**Calculated band gaps of crystals of space group P3m1**

I've put the band gaps of 7 crystals of space group P3m1 into the table below. The figures come from LDA calculations run in ABINIT. The structures had already been relaxed with r2SCAN+D3(BJ) before any of these calculations. Just to be clear, the mean atomic masses are not computed results but are simply derived from the formulae.

```
crystal,band gap (eV),mean atomic mass (u)
GaB5P3N3,0.000,22
InB5P3N3,0.000,25
TiTaSnS6,0.000,60
ScInTe3,0.281,109
W2Mo2SeS7,0.726,72
W2Se3S,0.877,106
ScInSe3,0.964,79
```

- On the whole, crystals with a higher mean atomic mass also have a larger band gap, though not without exceptions.
- There are exceptions, such as ScInTe3 compared with ScInSe3. The mean atomic mass is higher for ScInTe3, at 109 u rather than 79 u, and yet the band gap is smaller, at 0.281 eV rather than 0.964 eV.
- Split the table into the 3 crystals that contain selenium and the rest, and the mean band gap is 0.856 eV in the first group and 0.070 eV in the second.